**Table of minimum direct gaps for crystals of space group P6_3mc**

This table lists the minimum direct gaps of 6 crystals of space group P6_3mc, as calculated with MS2 in GPAW 26.7.0. Relaxation of the structures had been done with PBEsol in advance. No calculation is involved in the mean atomic mass, which is taken from the formula.

```
crystal	mean atomic mass (u)	minimum direct gap (eV)
CdS	72.2	1.476
MgS	28.2	4.184
LiFeN	25.6	1.068
ZnTe	96.5	1.597
ZnS	48.7	2.585
ZrSiC2	35.8	1.063
```

For this set of crystals, minimum direct gap and mean atomic mass vary without any clear connection. A mean minimum direct gap of 2.748 eV is found for the 3 crystals that contain sulfur, against 1.243 eV for the others.